A look at work function and surface energy in films with (111) faces

The table below gathers 10 films with (111) faces and gives their work function and surface energy, all calculated with PBE in GPAW 26.7.0.

```
crystal     crystal structure    film  work function (eV)  surface energy (J/m²)
CoPd3(111)         Cu3Au type   4.5 Å                 5.1                    1.4
Ni(111)                   fcc  12.2 Å                 5.1                    1.9
Ru(111)                   fcc  15.4 Å                 4.9                    2.3
Ag3Au(111)         Cu3Au type   4.8 Å                 4.8                    0.7
Cu3Au(111)         Cu3Au type   8.8 Å                 4.8                    1.1
HfIr3(111)         Cu3Au type   9.2 Å                 4.8                    2.5
Ag(111)                   fcc  16.8 Å                 4.4                    0.8
ZnAl3(111)         Cu3Au type   7.0 Å                 4.1                    0.7
Zr3Al(111)         Cu3Au type   5.1 Å                 4.0                    1.7
Nb(111)                   bcc   6.7 Å                 3.6                    2.4
```

No consistent relation between the work function and the surface energy emerges from these values.